Mean nearest-neighbour distance and density in crystals of space group R-3m

What follows is a table of mean nearest-neighbour distance and density for 9 crystals of space group R-3m, all of it calculated with rMS-RPBEl in VASP.

```json
[
  {"crystal": "Ti3Co4Pt", "mean nearest-neighbour distance (Å)": 2.419, "density (g/cm³)": 9.396},
  {"crystal": "Ti3Mo2", "mean nearest-neighbour distance (Å)": 2.649, "density (g/cm³)": 6.849},
  {"crystal": "GaAgO2", "mean nearest-neighbour distance (Å)": 2.041, "density (g/cm³)": 7.030},
  {"crystal": "Ti3Co4Ag", "mean nearest-neighbour distance (Å)": 2.465, "density (g/cm³)": 7.808},
  {"crystal": "InAgO2", "mean nearest-neighbour distance (Å)": 2.121, "density (g/cm³)": 6.939},
  {"crystal": "Ti3Co4Cu", "mean nearest-neighbour distance (Å)": 2.457, "density (g/cm³)": 7.484},
  {"crystal": "Ti3Co4Rh", "mean nearest-neighbour distance (Å)": 2.404, "density (g/cm³)": 7.950},
  {"crystal": "Ta3Mo2", "mean nearest-neighbour distance (Å)": 2.748, "density (g/cm³)": 14.521},
  {"crystal": "ZrTaC2", "mean nearest-neighbour distance (Å)": 2.268, "density (g/cm³)": 10.258}
]
```

Knowing the mean nearest-neighbour distance of a crystal in this table does not help much in guessing its density.